Below you find the electron affinity and minimum direct gap of 16 films with (111) faces. None of these values were measured. They were calculated with HSE06 in VASP 6.6.1. All structures had been relaxed in advance. That relaxation used PBE, a different method.

```
crystal        crystal structure                     film  electron affinity (eV)  minimum direct gap (eV)
BaF2(111)               fluorite                   10.9 Å                   1.016                      7.8
Sr3H2F4(111)                   –   10 Å, H at the surface                   1.049                      5.9
SrF2(111)                      –   10 Å, F at the surface                   1.142                      8.2
PbF2(111)               fluorite                    6.9 Å                   1.815                      6.0
SrH2(111)                      –   10 Å, H at the surface                   2.167                      3.8
Sr3Cl2F4(111)                  –  10 Å, Cl at the surface                   2.810                      6.8
Cs2TeCl6(111)              Fm-3m                   18.7 Å                   3.098                      3.7
Si(111)                  diamond         15.8 Å, H-capped                   3.554                      2.4
Ge(111)                  diamond          6.7 Å, H-capped                   3.777                      1.3
Cu2O(111)                  Pn-3m                   10.0 Å                   3.879                      1.9
Sr3H4Cl2(111)                  –  10 Å, Cl at the surface                   4.002                      4.5
Rb2TiCl6(111)              Fm-3m                   17.7 Å                   4.111                      3.6
Sr3H4Br2(111)                  –  10 Å, Br at the surface                   4.316                      4.4
Ag2O(111)                  Pn-3m                    5.6 Å                   4.491                      1.6
MgTe2(111)                  Pa-3                   12.3 Å                   4.679                      1.4
Rb2SnBr6(111)              Fm-3m                   12.7 Å                   4.718                      2.5
```

The electron affinity is largest for Rb2SnBr6(111). Its value is 4.718 eV. The electron affinity is smallest for BaF2(111). Its value is 1.016 eV. The electron affinity and the minimum direct gap tend to move in opposite directions. Where the electron affinity is larger, the minimum direct gap is usually smaller. A few crystals may not follow this. Not every crystal follows this trend. Compare Sr3H4Br2(111) with Si(111). Sr3H4Br2(111) has the larger electron affinity of the two, 4.316 eV against 3.554 eV. Yet its minimum direct gap is larger, 4.4 eV against 2.4 eV. Take the 5 crystals that contain fluorine. Their electron affinity averages 1.566 eV. The other crystals average 3.890 eV.